Take 19 point defects in crystals that contain zirconium. Their change in volume per atom and distance to the site's neighbours, as listed below, were obtained from r2SCAN+D3(BJ) calculations in the unnamed code.

```
crystal      crystal structure                      defect  change in volume (%)  mean distance to neighbours (Å)
ZrTe2                CdI2 type  Bi-doped, cell of 27 atoms                 −0.96                            2.992
ZrMo3Te8                    Pm  Bi-doped, cell of 24 atoms                  0.48                            2.928
ZrS2                 CdI2 type  Te-doped, cell of 27 atoms                  3.00                            2.886
ZrI2Cl2                   P2/c  Br-doped, cell of 30 atoms                  0.64                            2.731
Zr2Hf3Se7S3               P3m1  Cl-doped, cell of 45 atoms                 −0.14                            2.718
ZrSn2SeS5                 P3m1  As-doped, cell of 36 atoms                 −0.03                            2.711
ZrHf3S8                   C2/m                    12.5% As                 −0.03                            2.707
ZrPdSn            half-Heusler  Al-doped, cell of 24 atoms                 −0.70                            2.680
Zr3Se4S2                 P-3m1  As-doped, cell of 36 atoms                 −0.51                            2.658
ZrHf2Se4S2                  Cm  As-doped, cell of 27 atoms                 −1.34                            2.654
ZrHfTe2Se2                P3m1  As-doped, cell of 24 atoms                 −1.10                            2.615
ZrO2                    rutile  Cl-doped, cell of 24 atoms                  3.79                            2.540
ZrSnSe2S2                 P3m1   V-doped, cell of 24 atoms                 −2.06                            2.495
Zr2Hf2NbN5                 R3m   O-doped, cell of 40 atoms                  0.24                            2.359
ZrMoN2                   P-6m2   C-doped, cell of 36 atoms                  0.15                            2.269
Sr2ZrHfO6                 I4/m   F-doped, cell of 30 atoms                  0.88                            2.220
SrZrO3                    Pnma  In-doped, cell of 40 atoms                  0.23                            2.138
Zr3TiO8                  P-43m  Bi-doped, cell of 48 atoms                  1.95                            2.093
Ba2ZrO4                 I4/mmm   V-doped, cell of 35 atoms                 −2.33                            1.969
```

Sorting by change in volume per atom does not sort the distance to the site's neighbours. The two look unrelated in this set of crystals. In the table, Cl-doped ZrO2 has the largest change in volume per atom. That value is 3.79 %. At the other end sits V-doped Ba2ZrO4, with −2.33 %. Group the crystals. The 6 that contain selenium have a mean change in volume per atom of −0.86 %. The remaining ones have a mean of 0.56 %.